# Computed density, mean nearest-neighbour distance, minimum direct gap and effective hole mass across crystals that contain niobium

This table holds calculated density, mean nearest-neighbour distance, minimum direct gap and effective hole mass for 7 crystals that contain niobium. The method was PBEsol, and the program was VASP.

```
crystal        structure  density (g/cm³)  mean nearest-neighbour distance (Å)  minimum direct gap (eV)  hole mass (mₑ)
YNbSi2O8           I-4m2            4.598                                1.722                      2.9            2.42
MgNb2O6             Pbcn            5.011                                1.891                      3.6            2.15
MgNb2O6           P2_1/c            5.012                                1.910                      3.3            3.33
NbVWO8                Cm            5.182                                1.801                      1.9            2.17
Li4TaNb2BiO12         R3            6.140                                1.952                      2.1            2.49
LaNbSn2O6            R-3            6.292                                2.103                      2.4            0.65
ScNbPb2O6          Fm-3m            8.103                                2.164                      2.5            0.45
```

The mean nearest-neighbour distance is largest for ScNbPb2O6 and smallest for YNbSi2O8. The two values are 2.164 Å and 1.722 Å. A higher density usually goes with a larger mean nearest-neighbour distance in this table. NbVWO8 goes against this. Its density is higher than that of MgNb2O6 (Pbcn) (5.182 g/cm³ against 5.011 g/cm³). Yet its mean nearest-neighbour distance is smaller (1.801 Å against 1.891 Å).